A table of Young's modulus and bulk modulus for crystals that contain carbon

Here we look at 10 crystals that contain carbon. For each one, the Young's modulus and bulk modulus were calculated with SevenNet-l3i5, using SevenNet.

```
crystal      structure  Young's modulus (GPa)  bulk modulus (GPa)
Nb2WCN2           Amm2                    313                 305
Zr2Hf3C5          Immm                    395                 232
Zr3HfC4          Pm-3m                    380                 229
HfTiC2            P3m1                    177                 184
Ti3Nb3Al2C4      P-3m1                    221                 180
TiSiC2          P6_3mc                    151                 165
Si2SnC3           P3m1                    204                 149
ZrAlWC           P-3m1                    138                 105
Sc3CdC           Pm-3m                    117                  91
Al4Ga8C3            C2                     41                  54
```

The highest Young's modulus in this table is that of Zr2Hf3C5, 395 GPa, while the lowest is that of Al4Ga8C3, 41 GPa. There is a tendency here: the higher the bulk modulus, the higher the Young's modulus. It does not hold for every pair. Compare Nb2WCN2 with Zr2Hf3C5. Although Nb2WCN2 has the higher bulk modulus of the two (305 GPa and 232 GPa), its Young's modulus of 313 GPa is lower than the 395 GPa of Zr2Hf3C5. Among the crystals in the table, 3 contain hafnium. Their mean Young's modulus is 317 GPa, whereas the mean for the others is 169 GPa.